### Density, longitudinal speed of sound and elastic constant C44 for a set of crystals of space group I-4m2

The following table contains the density, longitudinal speed of sound and elastic constant C44 of 19 crystals of space group I-4m2. All values are calculated, using Stillinger-Weber in LAMMPS.

| crystal | density (g/cm³) | longitudinal speed of sound (km/s) | C44 (GPa) |
|---|---|---|---|
| Zn5Se2S3 | 4.59 | 5.0 | 29.81 |
| Zn3TeS2 | 4.71 | 5.2 | 26.62 |
| Zn5Se4S | 5.04 | 4.7 | 35.42 |
| Zn3Te2S | 5.25 | 4.7 | 32.09 |
| ZnCd2Se2S | 5.31 | 4.4 | 34.86 |
| Zn3TeSe2 | 5.39 | 4.6 | 33.68 |
| Zn3Te2Se | 5.54 | 4.3 | 31.37 |
| ZnCd2Te2Se | 5.78 | 3.7 | 25.21 |
| Cd5Te4Se | 5.85 | 3.5 | 25.29 |
| Cd4HgSe5 | 6.25 | 3.8 | 32.61 |
| Zn2HgTe3 | 6.57 | 3.3 | 19.51 |
| Zn2HgTe2Se | 6.58 | 3.6 | 27.55 |
| ZnHg2S3 | 6.71 | 3.9 | 20.33 |
| Zn3Hg2Te5 | 6.75 | 3.3 | 19.32 |
| ZnHg2Te3 | 7.39 | 3.0 | 17.68 |
| Hg5SeS4 | 7.82 | 3.5 | 27.79 |
| Hg7Se2S5 | 7.87 | 3.4 | 27.17 |
| Hg3Se2S | 8.09 | 3.2 | 24.66 |
| Hg5Te4Se | 8.13 | 2.8 | 18.32 |

In most cases, a crystal with a higher longitudinal speed of sound has a lower density. ZnHg2S3 and Cd5Te4Se run against this tendency. ZnHg2S3 has the higher longitudinal speed of sound of the two (3.9 km/s against 3.5 km/s), yet its density is higher (6.71 g/cm³ against 5.85 g/cm³).